Computed values of distance to the site's neighbours, substitution energy and gap between filled and empty levels for point defects in crystals that contain oxygen

The following table holds calculated distance to the site's neighbours, substitution energy and gap between filled and empty levels for 7 point defects in crystals that contain oxygen. The calculations used r2SCAN and were run in the unnamed plane-wave code.

```
crystal	crystal structure	defect	mean distance to neighbours (Å)	substitution energy (eV)	gap between filled and empty levels (eV)
Ca2NbBiO6	Amm2	Pb-doped, cell of 40 atoms	2.584	4.1	3.447
Al3GaO6	Cm	H-doped, cell of 40 atoms	2.159	7.8	0.000
NbGaO4	C2/m	S-doped, cell of 36 atoms	2.253	4.2	2.944
MgO2	Pa-3	Na-doped, cell of 48 atoms	2.256	4.4	0.000
MgZnO2	Pmc2_1	Ag-doped, cell of 32 atoms	2.206	6.7	0.260
LaVO4	P2_1/c	P-doped, cell of 24 atoms	1.765	6.4	0.743
Ti4Bi2O11	C2/m	S-doped, cell of 34 atoms	2.354	4.2	2.525
```

With 7.8 eV, H-doped Al3GaO6 has the highest substitution energy of all, while the substitution energy of Pb-doped Ca2NbBiO6, 4.1 eV, is the lowest in the table. Crystals with a higher substitution energy tend to have a smaller gap between filled and empty levels, though not without exception. Ag-doped MgZnO2 and Na-doped MgO2 depart from this pattern. The substitution energy is higher for Ag-doped MgZnO2 (6.7 eV) than for Na-doped MgO2 (4.4 eV), yet the gap between filled and empty levels of Ag-doped MgZnO2, at 0.260 eV, is larger than the 0.000 eV found for Na-doped MgO2.